## Band gap and layer spacing results for sheets that contain selenium

Calculations with LDA in SIESTA were carried out for 8 sheets that contain selenium. The table lists the resulting band gap and layer spacing.

| crystal | form | band gap (eV) | layer spacing (Å) |
|---|---|---|---|
| TiSe2 | 2 layers | 0.00 | 5.869 |
| PtSe2 | parallel, Se over Pt | 0.60 | 5.555 |
| Ni2TeSe | 3 layers | 0.00 | 5.563 |
| MoTeSe | 4 layers | 0.00 | 6.618 |
| HfSe2 | 2 layers | 0.31 | 5.963 |
| W2MoSe3S3 | 2 layers | 1.15 | 6.185 |
| Sn3Se5S | 2 layers | 0.64 | 5.770 |
| VSeS | 2 layers | 0.00 | 5.892 |

The band gap and the layer spacing appeared unrelated for this set. Of the entries, 3 contain sulfur. Their mean band gap was 0.60 eV, against 0.18 eV for the others.